### Table of crystals with the zinc-blende structure with their band gap and density

I calculated the band gap and density for 8 crystals with the zinc-blende structure with revPBE, using VASP 6.6.1, and put the results in the table below. The mean atomic mass column comes straight from the formula, not from the calculations.

| crystal | band gap (eV) | mean atomic mass (u) | density (g/cm³) |
|---|---|---|---|
| HgTe | 0.0 | 164.09 | 7.2 |
| CdTe | 0.6 | 120.00 | 5.3 |
| InSb | 0.0 | 118.29 | 5.2 |
| GaAs | 0.1 | 72.32 | 4.9 |
| BeTe | 2.1 | 68.31 | 4.9 |
| InP | 0.4 | 72.90 | 4.5 |
| CdS | 1.1 | 72.23 | 4.5 |
| GaP | 1.5 | 50.35 | 3.9 |

There is a general tendency for the mean atomic mass to be lower where the band gap is larger, with some exceptions. CdTe doesn't fit that tendency. Its band gap is larger than that of GaAs (0.6 eV against 0.1 eV), yet its mean atomic mass is higher (120.00 u against 72.32 u).